Films with (001) faces compared by mean nearest-neighbour distance, surface energy and density of states near the Fermi level

The table lists the mean nearest-neighbour distance, surface energy and density of states near the Fermi level of 8 films with (001) faces, which we calculate with PBEsol in SIESTA.

```
crystal	crystal structure	film	mean nearest-neighbour distance (Å)	surface energy (J/m²)	DOS within 0.2 eV of the Fermi level (states/eV per atom)
NiRuMo(001)	C2/m	12.0 Å	2.53	3.4	1.09
TiSi2(001)	Cmcm	8.9 Å	2.48	1.9	0.34
Pd3Pt2(001)	Immm	13.9 Å	2.70	2.1	1.96
VNiPt(001)	C2/c	4.3 Å	2.42	2.5	0.88
VNi2(001)	Immm	14.8 Å	2.47	3.5	1.08
MgNiTe4(001)	P2_1/c	10.0 Å	2.61	0.4	0.47
CuAsS(001)	Pnma	5.5 Å	2.18	1.0	0.32
NiAs2(001)	Pnnm	3.6 Å	2.26	1.2	0.80
```

The density of states near the Fermi level and the surface energy follow a common tendency, with a higher density of states near the Fermi level generally going with a higher surface energy. Pd3Pt2(001) departs from this trend: its density of states near the Fermi level is higher than that of VNi2(001) (1.96 states/eV per atom against 1.08 states/eV per atom), yet its surface energy is lower (2.1 J/m² against 3.5 J/m²). Of all crystals listed, Pd3Pt2(001) shows the highest density of states near the Fermi level, at 1.96 states/eV per atom, while CuAsS(001) shows the lowest, at 0.32 states/eV per atom.